# Change in volume per atom, substitution energy and distance to the site's neighbours of point defects in crystals that contain gallium

For 10 point defects in crystals that contain gallium, the table reports the change in volume per atom, substitution energy and distance to the site's neighbours. These are calculated values: UPET was used with PET-OMat-S throughout.

```
crystal	crystal structure	defect	change in volume (%)	substitution energy (eV)	mean distance to neighbours (Å)
Mg14ZnGa	Amm2	Au-doped, cell of 32 atoms	-1.84	-1.252	3.056
Ga2InAs3	Pmm2	Al-doped, cell of 24 atoms	-0.15	-0.289	2.497
Ga3Sb2As	I-4m2	Se-doped, cell of 30 atoms	1.06	-0.182	2.674
Mg4GaBi	R-3m	Ag-doped, cell of 24 atoms	-0.86	0.073	3.073
Al5Ga2Sb2As5	R3m	Zn-doped, cell of 42 atoms	-0.05	0.437	2.548
AlGa2P3	P3m1	Zn-doped, cell of 48 atoms	0.01	1.075	2.374
GaAlP2	I-42d	Zn-doped, cell of 32 atoms	0.03	1.091	2.375
Al3GaIn3As7	R3m	Ge-doped, cell of 42 atoms	0.16	1.118	2.488
AlGaAg2O4	P-3m1	Zn-doped, cell of 32 atoms	1.68	4.917	2.089
GaAlN2	P-4m2	Si-doped, cell of 32 atoms	5.31	6.359	2.264
```

Of all crystals in the table, Si-doped GaAlN2 has the highest substitution energy (6.359 eV) and Au-doped Mg14ZnGa the lowest (−1.252 eV). The distance to the site's neighbours and the substitution energy tend to run in opposite directions here: a larger distance to the site's neighbours usually comes with a lower substitution energy. Not every pair follows the trend. Ag-doped Mg4GaBi, whose distance to the site's neighbours is larger than that of Al-doped Ga2InAs3 (3.073 Å versus 2.497 Å), has a substitution energy of 0.073 eV, which is higher than the −0.289 eV found for Al-doped Ga2InAs3. For the 6 crystals in the table that contain aluminium, the substitution energy averages 2.499 eV, while the remaining crystals average −0.412 eV.